Calculated lattice parameter c and phonon-limited resistivity at 300 K are given here for 10 crystals of space group P-31m. The method is PBEsol, and the program is the unnamed code.

| crystal | c (Å) | resistivity from phonons at 300 K (μΩ cm) |
|---|---|---|
| V6CN2 | 4.49 | 30.50 |
| Ti6O | 4.69 | 62.23 |
| Mo2C | 4.73 | 41.04 |
| Mo2N | 4.77 | 47.31 |
| Ta2C | 4.89 | 29.04 |
| Ta6CN2 | 4.91 | 25.29 |
| Ta2N | 4.92 | 26.70 |
| Nb2C | 4.92 | 34.33 |
| Nb6CN2 | 4.94 | 24.37 |
| Nb2N | 4.95 | 26.10 |

- A higher phonon-limited resistivity at 300 K mostly goes with a smaller lattice parameter c. This is a tendency, not a strict rule.
- Compare Mo2N with V6CN2. The phonon-limited resistivity at 300 K of Mo2N is higher: 47.31 μΩ cm against 30.50 μΩ cm. The lattice parameter c of Mo2N is larger: 4.77 Å against 4.49 Å.
- At 62.23 μΩ cm, Ti6O has the highest phonon-limited resistivity at 300 K in the table. At the other end stands Nb6CN2, with 24.37 μΩ cm.
- Split the table by whether the crystals contain nitrogen. The 6 that do have a mean phonon-limited resistivity at 300 K of 30.05 μΩ cm. The others have a mean of 41.66 μΩ cm.
- The series V6CN2 30.50 μΩ cm, Nb6CN2 24.37 μΩ cm, Ta6CN2 25.29 μΩ cm differs in one element only, taken from one group. The phonon-limited resistivity at 300 K shows no steady trend along it.